## Comparing minimum direct gaps across crystals of two elements

The minimum direct gaps shown below were not measured but calculated, with G0W0@PBEsol in VASP 6.6.1, for 8 crystals of two elements. It is important to know that the atomic positions and cell shapes came from an earlier relaxation with LDA. We should keep in mind that the mean atomic mass is fixed by the formula and is therefore not a calculated result.

```
crystal             mean atomic mass (u)  minimum direct gap (eV)
GeO2 (Fd-3m)                       34.88                     6.48
ZrO2 (I4_1/amd)                    41.07                     6.04
SiC (P6_3mc)                       20.05                     4.36
GaP (wurtzite)                     50.35                     2.23
CdSe (zinc blende)                 95.69                     1.31
Cu2O (Pn-3m)                       47.70                     1.16
RuSi (zinc blende)                 64.58                     0.76
NiAs2 (C2/c)                       69.51                     0.76
```

- The minimum direct gap and the mean atomic mass generally move in opposite directions here: where the minimum direct gap is larger, the mean atomic mass is usually lower.
- An exception can be found in CdSe and RuSi. With 1.31 eV, CdSe has a larger minimum direct gap than RuSi with 0.76 eV, yet its mean atomic mass (95.69 u) is higher than the mean atomic mass of RuSi (64.58 u).
- Averaged over the 3 crystals that contain oxygen, the minimum direct gap is 4.56 eV. For all the other crystals, the average is 1.88 eV.